## Calculated minimum direct gaps of crystals with the rock-salt structure that contain bromine

Table 1 lists the minimum direct gaps of 6 crystals with the rock-salt structure that contain bromine, calculated at the r2SCAN level with Quantum ESPRESSO 7.5. For the geometries, we relied on an earlier relaxation with PBEsol. Unlike the other columns, the mean atomic mass is obtained from the formula rather than from the calculations.

| crystal | mean atomic mass (u) | minimum direct gap (eV) |
|---|---|---|
| LiBr | 43.4 | 5.931 |
| KBr | 59.5 | 5.016 |
| NaBr | 51.4 | 4.941 |
| CsBr | 106.4 | 4.911 |
| RbBr | 82.7 | 4.846 |
| AgBr | 93.9 | 3.262 |

Across the table, mean atomic mass and minimum direct gap broadly move in opposite directions. One departure from this trend involves KBr and NaBr: although the mean atomic mass of KBr is higher (59.5 u versus 51.4 u), its minimum direct gap, 5.016 eV, is larger than that of NaBr, 4.941 eV. At 5.931 eV, the minimum direct gap of LiBr is the largest in the table. That of AgBr, 3.262 eV, is the smallest. Moving down the group in the series LiBr 5.931 eV, NaBr 4.941 eV, KBr 5.016 eV, RbBr 4.846 eV, CsBr 4.911 eV, the minimum direct gap does not change monotonically.